Formation energy and band gap across crystals of space group I-4

We calculated the formation energy and band gap of 12 crystals of space group I-4 with PBEsol, using GPAW 26.7.0, and collected the results in the table below. The mean atomic mass comes straight from the formula, not from the calculations.

```json
[
  {"crystal": "SrCaHfTaO6", "formation energy (eV/atom)": -3.121, "band gap (eV)": 0.00, "mean atomic mass (u)": 58.3},
  {"crystal": "MgZnSnSe4", "formation energy (eV/atom)": -0.647, "band gap (eV)": 1.19, "mean atomic mass (u)": 74.9},
  {"crystal": "NaSrLiGeS4", "formation energy (eV/atom)": -1.237, "band gap (eV)": 2.32, "mean atomic mass (u)": 39.8},
  {"crystal": "AlAsS4", "formation energy (eV/atom)": -0.411, "band gap (eV)": 1.38, "mean atomic mass (u)": 38.4},
  {"crystal": "GaInCu2Se4", "formation energy (eV/atom)": -0.435, "band gap (eV)": 0.00, "mean atomic mass (u)": 78.4},
  {"crystal": "LiAl2AgTe4", "formation energy (eV/atom)": -0.477, "band gap (eV)": 1.78, "mean atomic mass (u)": 84.9},
  {"crystal": "Cd4TeSeS2", "formation energy (eV/atom)": -0.542, "band gap (eV)": 0.67, "mean atomic mass (u)": 90.0},
  {"crystal": "InCuSn2P4", "formation energy (eV/atom)": -0.124, "band gap (eV)": 0.18, "mean atomic mass (u)": 67.5},
  {"crystal": "NbZn2BAs4", "formation energy (eV/atom)": 0.096, "band gap (eV)": 0.00, "mean atomic mass (u)": 66.8},
  {"crystal": "NiCu2PbS4", "formation energy (eV/atom)": -0.286, "band gap (eV)": 0.00, "mean atomic mass (u)": 65.2},
  {"crystal": "CdAg2SiSe4", "formation energy (eV/atom)": -0.319, "band gap (eV)": 0.58, "mean atomic mass (u)": 84.0},
  {"crystal": "SrCaHfNbO6", "formation energy (eV/atom)": -3.109, "band gap (eV)": 0.00, "mean atomic mass (u)": 49.5}
]
```

The band gap and the formation energy show no clear relation in this table. The 3 crystals that contain copper have a mean band gap of 0.06 eV, the rest one of 0.88 eV.